# Calculated change in volume per atom and distance to the site's neighbours of point defects in crystals that contain carbon

The following table contains the calculated change in volume per atom and distance to the site's neighbours for 12 point defects in crystals that contain carbon. All values were obtained with r2SCAN in VASP 6.6.1.

```
crystal   crystal structure                      defect  change in volume (%)  mean distance to neighbours (Å)
Ti3NbC4                R-3m                       25% P                 11.95                           2.5661
Na2PdC2               P-3m1  As-doped, cell of 30 atoms                  5.17                           1.6994
HfSiC2                 P3m1                     8.33% P                  4.00                           2.4276
Zr2CN                    Pm                    12.5% Cl                  2.43                           2.5269
Hf2SiC                 Imm2   O-doped, cell of 32 atoms                  1.67                           2.1470
Si6SnC7                 R3m                     14.3% B                  1.53                           2.1311
Nb4SiC3            P6_3/mmc                    12.5% Hf                  1.26                           2.2361
SnC             zinc blende                       25% N                  1.15                           2.2054
CrWCN                  Pmm2                     12.5% V                  0.41                           2.1116
Si6GeC5                P31m   P-doped, cell of 36 atoms                  0.22                           2.0297
Zr6CN5                 Cmmm                       10% O                  0.08                           2.3689
Zr3Ta2C5               R-3m                       20% N                 −1.48                           2.3240
```

A comparison of the change in volume per atom with the distance to the site's neighbours revealed no systematic connection for these crystals. With 11.95 %, Ti3NbC4 with 25% P showed the largest change in volume per atom of all entries. At the other end, the change in volume per atom of Zr3Ta2C5 with 20% N was −1.48 %.